We calculated the distance to the site's neighbours and change in volume per atom of 14 point defects in crystals that contain copper with MACE-MPA-0 in MACE, and the table collects the results.

```json
[
  {"crystal": "Al2Cu", "crystal structure": "I4/mcm", "defect": "25% Mg", "mean distance to neighbours (Å)": 2.7121, "change in volume (%)": 7.175},
  {"crystal": "BaCu2Se2", "crystal structure": "I4/mmm", "defect": "Cl-doped, cell of 25 atoms", "mean distance to neighbours (Å)": 3.2233, "change in volume (%)": 3.873},
  {"crystal": "CuCSN", "crystal structure": "R3m", "defect": "12.5% Cd", "mean distance to neighbours (Å)": 2.1231, "change in volume (%)": 3.816},
  {"crystal": "Al10Cu4Ru", "crystal structure": "R-3m", "defect": "10% Cd", "mean distance to neighbours (Å)": 2.6258, "change in volume (%)": 2.812},
  {"crystal": "YCuO2", "crystal structure": "R-3m", "defect": "S-doped, cell of 52 atoms", "mean distance to neighbours (Å)": 2.0293, "change in volume (%)": 1.513},
  {"crystal": "TiAl4Cu", "crystal structure": "P4/nmm", "defect": "Zr-doped, cell of 24 atoms", "mean distance to neighbours (Å)": 2.8864, "change in volume (%)": 1.356},
  {"crystal": "MgCu2O3", "crystal structure": "Pmmn", "defect": "Na-doped, cell of 48 atoms", "mean distance to neighbours (Å)": 2.3299, "change in volume (%)": 1.337},
  {"crystal": "Cu2SiS3", "crystal structure": "Cmc2_1", "defect": "Se-doped, cell of 36 atoms", "mean distance to neighbours (Å)": 2.3779, "change in volume (%)": 1.040},
  {"crystal": "Al4NiCuW2", "crystal structure": "P4/mmm", "defect": "12.5% Nb", "mean distance to neighbours (Å)": 2.7643, "change in volume (%)": 0.955},
  {"crystal": "NiCuAgSn", "crystal structure": "Pmm2", "defect": "25% In", "mean distance to neighbours (Å)": 2.8106, "change in volume (%)": -0.195},
  {"crystal": "In2Cu2SeS3", "crystal structure": "C2", "defect": "Ni-doped, cell of 32 atoms", "mean distance to neighbours (Å)": 2.2944, "change in volume (%)": -0.608},
  {"crystal": "CuAu7", "crystal structure": "Fm-3m", "defect": "3.57% Ni", "mean distance to neighbours (Å)": 2.8445, "change in volume (%)": -1.410},
  {"crystal": "ThCu2", "crystal structure": "P6/mmm", "defect": "16.7% Co", "mean distance to neighbours (Å)": 2.5244, "change in volume (%)": -2.094},
  {"crystal": "GaCuSe2", "crystal structure": "I-42d", "defect": "B-doped, cell of 40 atoms", "mean distance to neighbours (Å)": 2.1366, "change in volume (%)": -2.463}
]
```

Al2Cu with 25% Mg has the largest change in volume per atom in the table, 7.175 %, and B-doped GaCuSe2 the smallest, -2.463 %. Knowing the distance to the site's neighbours of a crystal in this table says little about its change in volume per atom. The distance to the site's neighbours hardly separates CuCSN with 12.5% Cd from B-doped GaCuSe2 (2.1231 Å and 2.1366 Å), while the change in volume per atom does: 3.816 % for CuCSN with 12.5% Cd, -2.463 % for B-doped GaCuSe2. The 4 crystals that contain aluminium have a mean change in volume per atom of 3.075 %, the others one of 0.481 %.